Listed here are 8 crystals of space group Cmmm together with their Poisson's ratio, Debye temperature, volume per atom and Young's modulus, each calculated with r2SCAN in VASP.

| crystal | Poisson's ratio | elastic Debye temperature (K) | volume per atom (Å³) | Young's modulus (GPa) |
|---|---|---|---|---|
| SnPb3Te4 | 0.235 | 192.72 | 34.278 | 67.35 |
| Pb4TeSe3 | 0.257 | 198.24 | 30.809 | 71.33 |
| KTaO3 | 0.298 | 452.63 | 13.422 | 180.26 |
| NbAl6W | 0.218 | 551.88 | 15.244 | 251.22 |
| TaNbAl6 | 0.176 | 588.07 | 15.666 | 273.54 |
| NbAl6Mo | 0.214 | 613.00 | 15.273 | 247.12 |
| Zr3GeO8 | 0.293 | 643.15 | 11.977 | 277.94 |
| Si2GeSnO8 | 0.253 | 838.32 | 9.211 | 399.38 |

There is a general tendency for the volume per atom to be smaller in crystals whose Young's modulus is higher. The tendency does not hold for TaNbAl6 and KTaO3. Although the Young's modulus of TaNbAl6 is higher (273.54 GPa, compared with 180.26 GPa), its volume per atom of 15.666 Å³ is larger than the 13.422 Å³ of KTaO3. The largest volume per atom in the table belongs to SnPb3Te4, at 34.278 Å³. The smallest belongs to Si2GeSnO8, at 9.211 Å³. The mean volume per atom is 11.537 Å³ among the 3 crystals that contain oxygen and 22.254 Å³ among those that do not.